**Degree of spin polarisation near the Fermi level, maximum atomic spin moment and density of states near the Fermi level of crystals that contain iron**

For 6 crystals that contain iron, we calculated the degree of spin polarisation near the Fermi level, maximum atomic spin moment and density of states near the Fermi level with RPBE as implemented in PySCF. The crystal structures had been relaxed beforehand with a different method, PBE.

```
crystal,degree of spin polarisation (%),max. spin moment of an atom (μB),DOS within 0.2 eV of the Fermi level (states/eV per atom)
VFeCoGe (F-43m),81.6,1.04,0.5
VFeIrGe (F-43m),51.2,1.95,0.6
FeCo3 (Cu3Au type),67.3,2.78,0.9
FeNi3 (Cu3Au type),59.2,3.10,0.7
FePt3 (Cu3Au type),29.3,3.49,0.9
FePd3 (Cu3Au type),43.3,3.50,0.8
```

On the whole, the degree of spin polarisation near the Fermi level and the maximum atomic spin moment move in opposite directions, with a higher degree of spin polarisation near the Fermi level mostly matching a smaller maximum atomic spin moment. FeCo3 and VFeIrGe run against this tendency. FeCo3 has the higher degree of spin polarisation near the Fermi level of the two (67.3 % against 51.2 %), yet its maximum atomic spin moment is larger (2.78 μB against 1.95 μB). VFeCoGe shows the highest degree of spin polarisation near the Fermi level, 81.6 %. At the other end, FePt3 has the lowest degree of spin polarisation near the Fermi level, 29.3 %.